### Calculated work function and density of states near the Fermi level of films with (110) faces

For 11 films with (110) faces, the work function and density of states near the Fermi level listed here come from calculations with LDA, carried out in GPAW. The structures themselves were not optimized in this step but had already been relaxed with PBEsol.

| crystal | crystal structure | film | work function (eV) | DOS within 0.2 eV of the Fermi level (states/eV per atom) |
|---|---|---|---|---|
| Rh(110) | fcc | 5.3 Å | 5.08 | 2.32 |
| CrCo(110) | – | 9 Å, Cr at the surface | 4.93 | 1.32 |
| Sc2ZnPb(110) | P4/mmm | 4.9 Å | 4.17 | 0.91 |
| YAl(110) | CsCl type | 10.1 Å | 3.49 | 0.60 |
| NbC(110) | zinc blende | 5.1 Å | 4.28 | 0.57 |
| Zn2InCdPt4(110) | – | 8 Å, In at the surface | 4.90 | 0.48 |
| Cu2AuSn3(110) | C2/m | 8.2 Å | 4.51 | 0.46 |
| AlCu(110) | P4/mmm | 11.8 Å | 4.70 | 0.35 |
| HfTaC2(110) | P4/mmm | 4.5 Å | 3.47 | 0.28 |
| NiSiGe(110) | half-Heusler | 7.8 Å | 4.91 | 0.28 |
| MoB4(110) | Immm | 7.6 Å | 5.29 | 0.26 |

No consistent relation between the density of states near the Fermi level and the work function emerges from these values.